**Crystals that contain gallium: formation energy, effective electron mass and mean nearest-neighbour distance from calculations**

For 15 crystals that contain gallium we calculated the formation energy, effective electron mass and mean nearest-neighbour distance with PBE in VASP, and the table collects the results.

```
crystal            formation energy (eV/atom)  electron mass (mₑ)  mean nearest-neighbour distance (Å)
GaPO4 (I-4)                            -2.134               0.573                                 1.60
Sc3AlGa2B2N8 (C2)                      -0.949               3.013                                 1.77
Li4AlGa3O8 (C2)                        -2.205               0.435                                 1.86
YMgGaO4 (I4mm)                         -2.430               0.338                                 1.94
Al3GaIn2N6 (P31c)                      -0.662               0.172                                 1.95
Y2Al2GaInN6 (P1)                       -0.994               0.363                                 2.00
Sc2Ga3InN6 (Cm)                        -0.537               0.162                                 2.04
LuYGa2O6 (P4/mmm)                      -2.376               0.506                                 2.07
LuAlGaN3 (Imm2)                        -0.912               0.192                                 2.10
Al3Ga2BP6 (P3m1)                       -0.370               0.198                                 2.28
GaCuPCl (R3m)                          -0.426               0.166                                 2.30
Al2Ga2AsP3 (Pm)                        -0.489               0.332                                 2.39
Ga7InAs3P5 (Cm)                        -0.361               0.055                                 2.41
AlGa5As5P (P3m1)                       -0.364               0.046                                 2.46
Ga2CdTe4 (I-4)                         -0.379               0.111                                 2.70
```

In general, a larger effective electron mass comes with a lower formation energy in this table, with some exceptions. Sc3AlGa2B2N8 and YMgGaO4 go against the trend. Sc3AlGa2B2N8 has the larger effective electron mass of the two (3.013 mₑ versus 0.338 mₑ), but its formation energy of -0.949 eV/atom is higher than the -2.430 eV/atom we get for YMgGaO4. Al3Ga2BP6 and Sc2Ga3InN6 break the pattern too. Al3Ga2BP6 has the larger effective electron mass of the two (0.198 mₑ against 0.162 mₑ), but its formation energy of -0.370 eV/atom is higher than the -0.537 eV/atom of Sc2Ga3InN6. If you scan the formation energy column, the top value belongs to Ga7InAs3P5 with -0.361 eV/atom and the bottom value to YMgGaO4 with -2.430 eV/atom.